For 20 films with (100) faces that contain nitrogen, the mean nearest-neighbour distance, minimum direct gap and ionisation energy were computed at the PBE level with VASP 6.6.1. The results are collected in the table.

```json
[
  {"crystal": "AlNO4(100)", "crystal structure": "I-4", "film": "6.9 Å", "mean nearest-neighbour distance (Å)": 1.41, "minimum direct gap (eV)": 2.300, "ionisation energy (eV)": 6.92},
  {"crystal": "LiNO2(100)", "crystal structure": "Imm2", "film": "9.9 Å", "mean nearest-neighbour distance (Å)": 1.45, "minimum direct gap (eV)": 2.685, "ionisation energy (eV)": 6.37},
  {"crystal": "Li2CN2(100)", "crystal structure": "I4/mmm", "film": "7.4 Å", "mean nearest-neighbour distance (Å)": 1.55, "minimum direct gap (eV)": 3.574, "ionisation energy (eV)": 4.95},
  {"crystal": "Y2Si3N4O3(100)", "crystal structure": "P-42_1m", "film": "7.6 Å", "mean nearest-neighbour distance (Å)": 1.74, "minimum direct gap (eV)": 1.435, "ionisation energy (eV)": 4.35},
  {"crystal": "Si2GeN4(100)", "crystal structure": "P2_1/m", "film": "13.5 Å", "mean nearest-neighbour distance (Å)": 1.74, "minimum direct gap (eV)": 1.655, "ionisation energy (eV)": 6.79},
  {"crystal": "ZnGeN2(100)", "crystal structure": "Pna2_1", "film": "5.5 Å", "mean nearest-neighbour distance (Å)": 1.82, "minimum direct gap (eV)": 1.528, "ionisation energy (eV)": 5.61},
  {"crystal": "Al2Ga3SbN6(100)", "crystal structure": "–", "film": "10 Å, Sb at the surface", "mean nearest-neighbour distance (Å)": 1.91, "minimum direct gap (eV)": 2.286, "ionisation energy (eV)": 5.12},
  {"crystal": "AlGaInN3(100)", "crystal structure": "–", "film": "10 Å, Ga at the surface", "mean nearest-neighbour distance (Å)": 1.95, "minimum direct gap (eV)": 1.028, "ionisation energy (eV)": 5.53},
  {"crystal": "GaIn2N3(100)", "crystal structure": "I-4m2", "film": "3.4 Å", "mean nearest-neighbour distance (Å)": 1.97, "minimum direct gap (eV)": 0.893, "ionisation energy (eV)": 5.22},
  {"crystal": "GaInN2(100)", "crystal structure": "Pmn2_1", "film": "8.5 Å", "mean nearest-neighbour distance (Å)": 1.98, "minimum direct gap (eV)": 0.718, "ionisation energy (eV)": 5.43},
  {"crystal": "AlIn2N3(100)", "crystal structure": "–", "film": "10 Å, In at the surface", "mean nearest-neighbour distance (Å)": 1.98, "minimum direct gap (eV)": 0.784, "ionisation energy (eV)": 5.16},
  {"crystal": "AlInSbN3(100)", "crystal structure": "–", "film": "10 Å, Sb at the surface", "mean nearest-neighbour distance (Å)": 1.98, "minimum direct gap (eV)": 1.855, "ionisation energy (eV)": 4.97},
  {"crystal": "Al2GaAsN2(100)", "crystal structure": "P2_1", "film": "10.3 Å", "mean nearest-neighbour distance (Å)": 1.99, "minimum direct gap (eV)": 1.822, "ionisation energy (eV)": 5.37},
  {"crystal": "Sc2Al3GaN6(100)", "crystal structure": "C2/m", "film": "13.6 Å", "mean nearest-neighbour distance (Å)": 2.03, "minimum direct gap (eV)": 0.824, "ionisation energy (eV)": 3.73},
  {"crystal": "YSc4N5(100)", "crystal structure": "C2/m", "film": "9.4 Å", "mean nearest-neighbour distance (Å)": 2.11, "minimum direct gap (eV)": 0.691, "ionisation energy (eV)": 3.77},
  {"crystal": "Sc4InN5(100)", "crystal structure": "I4/m", "film": "10.8 Å", "mean nearest-neighbour distance (Å)": 2.16, "minimum direct gap (eV)": 1.184, "ionisation energy (eV)": 3.86},
  {"crystal": "Sc5GaN6(100)", "crystal structure": "C2/m", "film": "6.8 Å", "mean nearest-neighbour distance (Å)": 2.17, "minimum direct gap (eV)": 0.646, "ionisation energy (eV)": 3.45},
  {"crystal": "YInN2(100)", "crystal structure": "P4/nmm", "film": "3.4 Å", "mean nearest-neighbour distance (Å)": 2.18, "minimum direct gap (eV)": 0.709, "ionisation energy (eV)": 4.07},
  {"crystal": "Al5AsP3N(100)", "crystal structure": "–", "film": "8 Å, N at the surface", "mean nearest-neighbour distance (Å)": 2.20, "minimum direct gap (eV)": 1.455, "ionisation energy (eV)": 5.17},
  {"crystal": "YSc5N6(100)", "crystal structure": "C2/m", "film": "6.9 Å", "mean nearest-neighbour distance (Å)": 2.26, "minimum direct gap (eV)": 0.219, "ionisation energy (eV)": 3.70}
]
```

Among the crystals listed, AlNO4(100) has the highest ionisation energy, at 6.92 eV, and Sc5GaN6(100) the lowest, at 3.45 eV. The ionisation energy is mostly lower where the mean nearest-neighbour distance is larger. This tendency is not followed by GaInN2(100) and Li2CN2(100). Although GaInN2(100) has the larger mean nearest-neighbour distance (1.98 Å against 1.55 Å), its ionisation energy is higher (5.43 eV against 4.95 eV). For Al2GaAsN2(100) relative to Y2Si3N4O3(100), too, the tendency is not observed. With 1.99 Å against 1.74 Å, the mean nearest-neighbour distance of Al2GaAsN2(100) is larger, whereas its ionisation energy of 5.37 eV is higher than the value of 4.35 eV found for Y2Si3N4O3(100). The mean nearest-neighbour distance of Sc5GaN6(100) (2.17 Å) is nearly the same as that of Al5AsP3N(100) (2.20 Å), but the ionisation energy differs clearly: 3.45 eV against 5.17 eV.